Calculated mean nearest-neighbour distance, formation energy and net spin moment per atom for 7 crystals that contain lead (PBEsol, VASP).

\begin{tabular}{lrrrr}
\hline
crystal & structure & mean nearest-neighbour distance (Å) & formation energy (eV/atom) & net moment per atom (μB) \\
\hline
CrPb2 & P6\_422 & 3.1589 & 0.59 & 1.362 \\
MnIn2PbTe4 & I-42m & 2.8673 & -0.10 & 0.000 \\
TiMnZnPb & Pmm2 & 2.6530 & 0.19 & 0.697 \\
Fe2SnPb & P-6m2 & 2.6422 & 0.13 & 0.955 \\
MoPbS4 & Cmmm & 2.4178 & -0.17 & 0.056 \\
InRePb2O6 & Fm-3m & 2.1518 & -1.33 & 0.200 \\
Ti2MnPbO6 & R3 & 1.9617 & -2.37 & 0.500 \\
\hline
\end{tabular}

Range of mean nearest-neighbour distance: from 1.9617 Å for Ti2MnPbO6 up to 3.1589 Å for CrPb2. Most crystals with a higher formation energy have a larger mean nearest-neighbour distance too, but the trend is not strict. Against the trend, TiMnZnPb has a mean nearest-neighbour distance of 2.6530 Å, smaller than the 2.8673 Å of MnIn2PbTe4, even though its formation energy of 0.19 eV/atom is higher than the -0.10 eV/atom of MnIn2PbTe4.